## Computed band gaps of crystals of 5 elements

For 8 crystals of 5 elements, the band gaps were calculated with AM05 in SIESTA 5.4.2 and collected in the table below. All crystal structures came from an earlier relaxation with PBE. Mean atomic masses were taken from the formulas, not from the calculations.

| crystal | structure | band gap (eV) | mean atomic mass (u) |
|---|---|---|---|
| BaSrHfNbO6 | P4_2/mmc | 0.00 | 59.2 |
| BaSrHfNbO6 | F-43m | 0.00 | 59.2 |
| MnFeCo2Ni2Pt2 | P4/mmm | 0.00 | 92.0 |
| Al4Ga4As3PN4 | R3m | 0.00 | 43.7 |
| Li3AlMo2As2O14 | P-1 | 2.68 | 27.9 |
| LaTiAlSnO6 | F-43m | 2.01 | 42.8 |
| ZnCdSnPb2Se5 | Cm | 0.47 | 110.6 |
| YAl4Ga2InO12 | R3 | 2.71 | 32.2 |

Where the band gap was larger, the mean atomic mass was mostly lower. Not every pair followed it. ZnCdSnPb2Se5 had a larger band gap than BaSrHfNbO6 (P4_2/mmc) (0.47 eV against 0.00 eV), but a mean atomic mass of 110.6 u, which was higher than the 59.2 u of BaSrHfNbO6 (P4_2/mmc). Of the crystals in the table, 4 contain aluminium. Their mean band gap was 1.85 eV, against 0.12 eV for the others.